Transverse speed of sound, Young's modulus and density, calculated for crystals of space group R-3m

Calculated values of transverse speed of sound, Young's modulus and density are given for 12 crystals of space group R-3m. The calculations used LDA in CP2K 2026.2.

```
crystal      transverse speed of sound (km/s)  Young's modulus (GPa)  density (g/cm³)
CsLaTe2                                   1.8                     43            5.375
GeBi2Se4                                  1.5                     50            7.872
SnSb2Te2Se2                               1.8                     61            6.719
Hg2SeS                                    1.6                     71           10.098
TiSn3S8                                   2.6                     71            4.272
Al3GaH12                                  4.7                     75            1.504
Cd2TeS                                    2.0                     77            6.950
Pb2TeS                                    2.0                     83            8.490
Sn2TeS                                    2.3                     85            6.202
Ge2TeS                                    2.9                    120            5.800
YAlN2                                     4.4                    266            5.426
ZnSiN2                                    4.7                    336            6.030
```

Of all the entries, ZnSiN2 has the highest Young's modulus, at 336 GPa. The lowest Young's modulus, 43 GPa, is found for CsLaTe2. Where the Young's modulus is higher, the transverse speed of sound is mostly higher too. For Sn2TeS and Al3GaH12 the order is different: Sn2TeS has the higher Young's modulus (85 GPa versus 75 GPa), while its transverse speed of sound (2.3 km/s) is lower than that of Al3GaH12 (4.7 km/s).